Calculated mean nearest-neighbour distance and surface energy for 12 films that contain gallium follow. Method: MACE-MPA-0, program: MACE.

| crystal | crystal structure | film | mean nearest-neighbour distance (Å) | surface energy (J/m²) |
|---|---|---|---|---|
| GaInSb2(010) | Cm | 5.8 Å | 2.924 | 0.2 |
| GaSe(10-10) | NiAs type | 13.1 Å | 2.731 | 0.2 |
| Ga5Sb4As(100) | Imm2 | 8.7 Å | 2.586 | 0.4 |
| Al4GaSb2As3(11-20) | R3m | 6.2 Å | 2.511 | 0.5 |
| GaCo(110) | CsCl type | 6.1 Å | 2.466 | 1.5 |
| Li3AlGa2Se3S3(010) | Cm | 5.5 Å | 2.390 | 0.4 |
| GaNi7P2(100) | I4/mmm | 5.4 Å | 2.280 | 1.8 |
| GaBP2(11-20) | R3m | 3.5 Å | 1.990 | 0.5 |
| InGaZnO4(11-20) | R3m | 8.3 Å | 1.975 | 1.0 |
| GaInCu2O4(10-10) | P-3m1 | 13.6 Å | 1.916 | 0.5 |
| GaAlN2(010) | Pmc2_1 | 11.0 Å | 1.879 | 1.6 |
| Ga3AlN4(11-20) | P3m1 | 6.4 Å | 1.875 | 1.7 |

- The largest mean nearest-neighbour distance in the table belongs to GaInSb2(010) (2.924 Å), the smallest to Ga3AlN4(11-20) (1.875 Å).
- In most pairs of crystals, the one with the larger mean nearest-neighbour distance has the lower surface energy.
- GaCo(110) and GaBP2(11-20) break the pattern. Mean nearest-neighbour distance: 2.466 Å for GaCo(110), 1.990 Å for GaBP2(11-20). Surface energy: 1.5 J/m² for GaCo(110), 0.5 J/m² for GaBP2(11-20), so the surface energy of GaCo(110) is higher.